The table lists the band gaps of 6 crystals that contain phosphorus, calculated with SCAN+rVV10 in VASP 6.6.1. All structures used here had first been relaxed with HSE06. The mean atomic mass requires no calculation of the crystal. It follows from the formula alone.

<table>
<tr><th>crystal</th><th>structure</th><th>band gap (eV)</th><th>mean atomic mass (u)</th></tr>
<tr><td>Mg2AsP7</td><td>P1</td><td>0.662</td><td>34.04</td></tr>
<tr><td>Al2B4Sb2As3P</td><td>Cm</td><td>0.697</td><td>49.71</td></tr>
<tr><td>Al2Ga3SbP4</td><td>R3m</td><td>0.183</td><td>50.88</td></tr>
<tr><td>MgAs3P</td><td>Pc</td><td>0.337</td><td>56.01</td></tr>
<tr><td>MgAs2P2</td><td>P2_1/c</td><td>0.375</td><td>47.22</td></tr>
<tr><td>MgP4</td><td>P2_1/c</td><td>0.779</td><td>29.64</td></tr>
</table>

No crystal here exceeds MgP4 in band gap, and none falls below Al2Ga3SbP4. As a tendency, the band gap is smaller in those crystals whose mean atomic mass is higher. The tendency does not hold for Al2B4Sb2As3P and Mg2AsP7. Although Al2B4Sb2As3P has a higher mean atomic mass (49.71 u, compared with 34.04 u), its band gap is larger: 0.697 eV against 0.662 eV.